# Elastic constant C12, volume per atom and elastic constant C13 of crystals that contain silicon

Listed below are the elastic constant C12, volume per atom and elastic constant C13 of 16 crystals that contain silicon. All values were calculated with SevenNet-l3i5 using SevenNet 0.13.0.

| crystal | structure | C12 (GPa) | volume per atom (Å³) | C13 (GPa) |
|---|---|---|---|---|
| Ni3PdPt2Si6 | P4mm | 205.6 | 13.1 | 167.80 |
| Ta3Co3SiGe2 | P-6 | 149.1 | 14.0 | 166.23 |
| NiIrSi4 | R-3m | 113.9 | 14.6 | 144.45 |
| PdSi | NiAs type | 156.0 | 16.0 | 138.65 |
| NbSiC2 | R3m | 127.3 | 12.4 | 124.44 |
| V2GaAg4Si | R-3m | 123.1 | 16.4 | 101.71 |
| SiC | wurtzite | 152.7 | 10.5 | 98.49 |
| ZnSiN2 | R3m | 130.5 | 10.7 | 97.71 |
| Zn4SiGeO8 | P3m1 | 121.9 | 11.4 | 77.27 |
| SiGe | NiAs type | 64.9 | 18.2 | 74.62 |
| Cu2SiO4 | I4_1/amd | 136.1 | 11.1 | 63.01 |
| Si11Ge3 | R3m | 59.3 | 21.1 | 51.55 |
| SiSn | NiAs type | 42.4 | 23.1 | 50.56 |
| Si2SnPbC2 | P3m1 | 81.7 | 17.9 | 49.43 |
| Si11Pb | P3m1 | 49.0 | 22.2 | 46.49 |
| Mg6Si2B | P-62m | 46.0 | 18.0 | 44.67 |

A tendency is seen for the elastic constant C12 to be higher in crystals whose elastic constant C13 is higher. NiIrSi4 does not follow this tendency. Compared with Cu2SiO4, it has the higher elastic constant C13 (144.45 GPa against 63.01 GPa), but the lower elastic constant C12 (113.9 GPa against 136.1 GPa). The elastic constant C12 ranges from 42.4 GPa for SiSn to 205.6 GPa for Ni3PdPt2Si6.